The table lists the calculated elastic constant C13 and volume per atom of 12 crystals that contain titanium, obtained with PET-OMAD-S in UPET. The column of mean atomic mass comes from the formula, not from the calculations.

| crystal | C13 (GPa) | volume per atom (Å³) | mean atomic mass (u) |
|---|---|---|---|
| Zr2Ti4NbN7 (R-3m) | 196.79 | 10.2 | 40.35 |
| ZrTiN2 (R-3m) | 181.39 | 10.5 | 41.78 |
| TiTa2N (P4/nmm) | 161.19 | 13.8 | 105.94 |
| TiAlN2 (P-4m2) | 159.82 | 11.3 | 25.72 |
| TiO2 (rutile) | 157.83 | 10.3 | 26.62 |
| TiRuCN (R3m) | 151.30 | 9.8 | 43.74 |
| Ti3SiC2 (P6_3/mmc) | 106.67 | 11.7 | 32.62 |
| TiAlAg2 (P4mm) | 97.95 | 16.1 | 72.65 |
| TiCu (R-3m) | 85.85 | 13.8 | 55.71 |
| ZrTi3Ge2 (I4mm) | 76.72 | 16.8 | 63.35 |
| Ti3Al (P6_3/mmc) | 71.55 | 16.1 | 42.65 |
| TiAlGa (I4_1md) | 57.05 | 15.3 | 48.19 |

The elastic constant C13 ranges from 57.05 GPa for TiAlGa to 196.79 GPa for Zr2Ti4NbN7. Crystals with a larger volume per atom tend to have a lower elastic constant C13. ZrTiN2 runs against this tendency: its volume per atom is larger than that of TiRuCN (10.5 Å³ vs. 9.8 Å³), but its elastic constant C13 is higher (181.39 GPa vs. 151.30 GPa). The mean elastic constant C13 is 170.10 GPa for the 5 crystals that contain nitrogen and 93.37 GPa for the others.